Calculations with G0W0@PBE, carried out in VASP 6.6.1, gave the band gaps of 14 crystals that contain gallium shown in the table. Before the properties were calculated, each structure had been relaxed at the PBEsol level. The mean atomic mass column was determined from the composition alone and did not depend on the calculations.

\begin{tabular}{lrrr}
\hline
crystal & structure & band gap (eV) & mean atomic mass (u) \\
\hline
Li3GaPbTe4 & P-43m & 0.93 & 89.79 \\
AlGaInAs3 & Cm & 1.30 & 72.72 \\
AlGaInAs3 & P3m1 & 0.90 & 72.72 \\
Ga4SbAs2P & Pmm2 & 0.99 & 72.68 \\
GaInP2 & P3m1 & 1.39 & 61.62 \\
Ga3InP4 & Cm & 2.02 & 55.99 \\
AlGa2InP4 & Pm & 2.03 & 50.64 \\
Al2GaInP4 & R3m & 1.88 & 45.30 \\
YAlGaInN4 & Cm & 2.07 & 44.56 \\
Sc2GaInN4 & P2/m & 2.69 & 41.31 \\
YSc2GaN4 & I4/mmm & 1.35 & 38.07 \\
CaLiGaP2 & I-4m2 & 1.18 & 35.74 \\
AlGa2BN4 & P3m1 & 4.43 & 29.16 \\
GaBN2 & P3m1 & 4.77 & 27.14 \\
\hline
\end{tabular}

The largest band gap in the set belonged to GaBN2, at 4.77 eV, while AlGaInAs3 (P3m1) had the smallest band gap, at 0.90 eV. On the whole, the band gap and the mean atomic mass moved in opposite directions: crystals whose band gap was larger mostly had a lower mean atomic mass. The trend was broken by Ga3InP4 and CaLiGaP2: although the band gap was larger for Ga3InP4 (2.02 eV) than for CaLiGaP2 (1.18 eV), the mean atomic mass of Ga3InP4 was higher, at 55.99 u against 35.74 u. Averaged over the 5 crystals that contain nitrogen, the band gap was 3.06 eV, whereas the average over the rest was 1.40 eV.